What follows is a table of 13 chlorine vacancies together with their defect formation energy and maximum shift of a host atom, each value calculated with PBEsol in GPAW 26.7.0.

```
crystal      crystal structure                                                                 defect  defect formation energy (eV)  max. shift of a host atom (Å)
AgCl                 rock salt                                           Cl vacancy, cell of 31 atoms                         0.589                           0.73
La2CCl                    R-3m                                           Cl vacancy, cell of 27 atoms                         4.331                           0.08
Na5BrCl4                  R-3m                             Cl vacancy (site 1 of 2), cell of 29 atoms                         4.471                           0.00
LiCl                      Immm  Cl vacancy, +1.6% biaxial strain in the (110) plane, cell of 31 atoms                         4.626                           0.02
Cs2NaCl3                 P-3m1                             Cl vacancy (3-fold site), cell of 23 atoms                         4.332                           0.12
Ca3AsCl3                 Pm-3m                                           Cl vacancy, cell of 27 atoms                         4.544                           0.02
BaClF                   P4/nmm                                           Cl vacancy, cell of 23 atoms                         4.537                           0.03
FeAsCl                  Pmn2_1                                           Cl vacancy, cell of 23 atoms                         3.079                           0.14
Cu4I3Cl                  P-43m                                           Cl vacancy, cell of 31 atoms                         2.484                           0.84
CdCl2                        –                                    Cl vacancy, sheet, cell of 35 atoms                         3.458                           0.18
Na3Li3I2Cl4               P2/m                             Cl vacancy (site 1 of 2), cell of 23 atoms                         4.434                           0.16
Li6ZnCl8                 Fm-3m                             Cl vacancy (6-fold site), cell of 29 atoms                         4.623                           0.02
CsRbPdCl6                F-43m                                           Cl vacancy, cell of 35 atoms                         1.163                           0.16
```

Of the crystals in the table, the Cl vacancy in Cu4I3Cl has the largest maximum shift of a host atom, at 0.84 Å, and the Cl vacancy in Na5BrCl4 the smallest maximum shift of a host atom, at 0.00 Å. In general, a higher defect formation energy goes along with a smaller maximum shift of a host atom in these crystals, with some exceptions. The tendency does not hold for the Cl vacancy in LiCl and the Cl vacancy in Na5BrCl4. Here the crystal with the higher defect formation energy is the Cl vacancy in LiCl (4.626 eV against 4.471 eV), but the maximum shift of a host atom of the Cl vacancy in LiCl (0.02 Å) is larger than that of the Cl vacancy in Na5BrCl4 (0.00 Å). The defect energies are for neutral defects, where atoms are exchanged with the pure elements.